**Films with (001) faces: density of states near the Fermi level and mean nearest-neighbour distance**

The table lists the density of states near the Fermi level and mean nearest-neighbour distance of 14 films with (001) faces. All values were calculated with LDA in VASP 6.6.1.

| crystal | crystal structure | film | DOS within 0.2 eV of the Fermi level (states/eV per atom) | mean nearest-neighbour distance (Å) |
|---|---|---|---|---|
| Pt(001) | fcc | 3.9 Å | 1.80 | 2.690 |
| CuAg2(001) | – | 12 Å, Cu at the surface | 0.28 | 2.669 |
| PtSn4(001) | Ccce | 9.6 Å | 0.59 | 2.665 |
| MnZnSe2(001) | – | 10 Å, Zn at the surface | 0.49 | 2.546 |
| AlRu(001) | P2_13 | 4.8 Å | 1.25 | 2.450 |
| VNi2(001) | Immm | 14.8 Å | 1.04 | 2.447 |
| PdSi(001) | Pnma | 6.0 Å | 0.47 | 2.396 |
| Co3Cu2(001) | Immm | 6.1 Å | 1.42 | 2.326 |
| MnSi(001) | P2_13 | 8.9 Å | 0.80 | 2.292 |
| CoNiSi4(001) | C2/m | 6.4 Å | 0.41 | 2.268 |
| HfN(001) | rock salt | 11.3 Å | 0.31 | 2.189 |
| NbC(001) | rock salt | 8.9 Å | 0.39 | 2.123 |
| TiN(001) | rock salt | 4.2 Å | 0.52 | 2.023 |
| CoNi2O3(001) | Immm | 8.9 Å | 0.97 | 1.933 |

Knowing the density of states near the Fermi level of a crystal in this table does not help predict its mean nearest-neighbour distance.